The values of minimum direct gap and minimum optical phonon frequency shown here for 12 crystals that contain oxygen come from PBE+D3(BJ) calculations carried out in SIESTA 5.4.2.

| crystal | minimum direct gap (eV) | min. optical phonon at Γ (cm⁻¹) |
|---|---|---|
| Mg2SiO4 (spinel) | 4.8 | 209.1 |
| Mg3ZnO4 (Pm-3m) | 3.4 | 169.3 |
| AlIn3O6 (R3) | 1.6 | 128.0 |
| La2O3 (P-3m1) | 4.0 | 109.2 |
| CdSnO3 (R32) | 0.4 | 87.8 |
| BiClO (P4/nmm) | 2.6 | 71.8 |
| MgZn6O7 (Imm2) | 1.1 | 53.8 |
| AlInCu2O4 (P-3m1) | 1.2 | 37.8 |
| ZnCdO2 (Pmc2_1) | 0.2 | 29.4 |
| SnPbO2 (P4/nmm) | 1.5 | 29.1 |
| InCuO2 (P6_3/mmc) | 0.6 | 28.4 |
| Ag2Bi2SO3 (Imm2) | 0.4 | -242.3 |

Crystals with a larger minimum direct gap mostly show a higher minimum optical phonon frequency as well, with some exceptions. Comparing SnPbO2 and CdSnO3 shows an exception. The minimum direct gap is larger for SnPbO2 (1.5 eV) than for CdSnO3 (0.4 eV). The minimum optical phonon frequency, however, is lower for SnPbO2 (29.1 cm⁻¹) than for CdSnO3 (87.8 cm⁻¹). The minimum direct gap ranges from 0.2 eV for ZnCdO2 up to 4.8 eV for Mg2SiO4. Negative values in the phonon table stand for imaginary frequencies, which means the structure is not stable in this form.